We have now calculated the minimum direct gaps for 9 crystals that contain lead, using AM05 in VASP 6.6.1, and the results are collected in the table. The crystal structures were relaxed beforehand with PBEsol. The mean atomic mass is given by the formula of each crystal and is not an output of the calculations.

```
crystal                minimum direct gap (eV)  mean atomic mass (u)
Pb7Se3S4 (R-3m)                           0.24                   130
CaPbSb4O12 (P-31m)                        2.90                    51
CdPb2Te3 (C2)                             1.03                   152
SrPbSb4O12 (P-31m)                        2.93                    54
Ti2SnPb3O9 (P4/mmm)                       1.71                    65
TiSnPb2O6 (P2_1/c)                        1.50                    68
Ti2SnPb3O9 (Cmmm)                         2.39                    65
PbIF (P4/nmm)                             1.94                   118
Ba3Nb2PbO9 (P6_3/mmc)                     2.85                    63
```

Where the minimum direct gap is larger, the mean atomic mass is usually lower. CdPb2Te3 and Pb7Se3S4 go against this. The minimum direct gap of CdPb2Te3 is larger (1.03 eV versus 0.24 eV), but its mean atomic mass, 152 u, is higher than the 130 u of Pb7Se3S4. Splitting the table, we find a mean minimum direct gap of 2.38 eV for the 6 crystals that contain oxygen and 1.07 eV for the others. None of the other crystals reaches the minimum direct gap of SrPbSb4O12, which is 2.93 eV, and none goes below that of Pb7Se3S4, which is 0.24 eV. Keep in mind that these results say nothing about whether every crystal here can actually be made. Some exist only on paper.